Computed density and lattice parameter a for crystals of space group P-3m1 that contain nitrogen

Calculations with r2SCAN in GPAW 26.7.0 have now been completed for 8 crystals of space group P-3m1 that contain nitrogen, and the table presents the resulting density and lattice parameter a. Unlike the other columns, the mean atomic mass was not calculated but derived from the formula. Calculations of this type do not indicate whether each of these crystals can be synthesised. Some are known only on paper.

| crystal | density (g/cm³) | mean atomic mass (u) | a (Å) |
|---|---|---|---|
| SrMg2N2 | 3.79 | 32.85 | 3.615 |
| Ti8Al4CN3 | 4.25 | 34.06 | 3.001 |
| Ti4V2CN | 5.07 | 39.92 | 2.937 |
| Zr2SN2 | 5.55 | 48.50 | 3.611 |
| Ti4Nb2CN | 5.91 | 50.41 | 2.980 |
| Hf3TiNb2N6 | 10.71 | 71.10 | 3.150 |
| Ti4Ta2CN | 8.53 | 72.42 | 2.983 |
| Hf2VN3 | 11.56 | 74.99 | 3.158 |

The lattice parameter a ranges from 2.937 Å for Ti4V2CN to 3.615 Å for SrMg2N2. The values of mean atomic mass and lattice parameter a do not appear to be related in any systematic way here. The lattice parameter a increases steadily along the series Ti4V2CN 2.937 Å, Ti4Nb2CN 2.980 Å, Ti4Ta2CN 2.983 Å, in which one element is replaced by the next heavier member of its group.